# Crystals of space group P3m1: elastic constant C13, elastic constant C12 and density

The table lists elastic constant C13, elastic constant C12 and density for 18 crystals of space group P3m1, calculated with PET-MAD-S 1.6 in UPET 0.3.1. Mean atomic mass follows directly from composition and needs no calculation.

<table>
<tr><th>crystal</th><th>C13 (GPa)</th><th>C12 (GPa)</th><th>mean atomic mass (u)</th><th>density (g/cm³)</th></tr>
<tr><td>Al3PN2</td><td>88</td><td>79.0</td><td>23.3</td><td>2.94</td></tr>
<tr><td>Al3AsPN</td><td>57</td><td>63.3</td><td>33.5</td><td>3.16</td></tr>
<tr><td>ZnBeS2</td><td>41</td><td>57.0</td><td>34.6</td><td>3.38</td></tr>
<tr><td>TiAl2Cu</td><td>57</td><td>84.5</td><td>41.3</td><td>4.56</td></tr>
<tr><td>AlGaIn2N4</td><td>97</td><td>113.2</td><td>47.8</td><td>6.03</td></tr>
<tr><td>Al12CuAgIr2</td><td>66</td><td>121.1</td><td>55.0</td><td>5.77</td></tr>
<tr><td>Al4Sb2AsP</td><td>30</td><td>41.2</td><td>57.2</td><td>3.73</td></tr>
<tr><td>HfTiPC</td><td>125</td><td>73.5</td><td>67.3</td><td>8.06</td></tr>
<tr><td>Mg3Zn4CdSe8</td><td>34</td><td>38.8</td><td>67.4</td><td>4.51</td></tr>
<tr><td>Zn3CdSe4</td><td>35</td><td>40.8</td><td>78.1</td><td>5.36</td></tr>
<tr><td>Mg2CdTe2Se</td><td>27</td><td>29.5</td><td>82.5</td><td>4.33</td></tr>
<tr><td>Mg2Cd2HgSe5</td><td>34</td><td>38.5</td><td>86.9</td><td>5.14</td></tr>
<tr><td>Cd2HgS3</td><td>44</td><td>50.0</td><td>86.9</td><td>5.63</td></tr>
<tr><td>Zn5HgTe5Se</td><td>27</td><td>32.6</td><td>103.7</td><td>6.01</td></tr>
<tr><td>GaInBiP</td><td>34</td><td>32.6</td><td>106.1</td><td>6.13</td></tr>
<tr><td>Cd2HgSe3</td><td>34</td><td>37.9</td><td>110.4</td><td>6.28</td></tr>
<tr><td>CdSiBi2</td><td>26</td><td>39.4</td><td>139.6</td><td>6.70</td></tr>
<tr><td>AlIn2Bi3</td><td>20</td><td>25.2</td><td>147.3</td><td>6.75</td></tr>
</table>

Elastic constant C12 is highest for Al12CuAgIr2, at 121.1 GPa, and lowest for AlIn2Bi3, at 25.2 GPa. The table shows a tendency for elastic constant C12 to follow elastic constant C13. Crystals with a higher elastic constant C13 mostly have a higher elastic constant C12. GaInBiP and CdSiBi2 go against this tendency. GaInBiP has the higher elastic constant C13 (34 GPa against 26 GPa), yet its elastic constant C12 is lower: 32.6 GPa against 39.4 GPa. Averaged over the 3 crystals that contain nitrogen, elastic constant C12 is 85.2 GPa. Over the remaining crystals it is 49.5 GPa. Some of these crystals exist only on paper. The calculations do not show which of them can be made.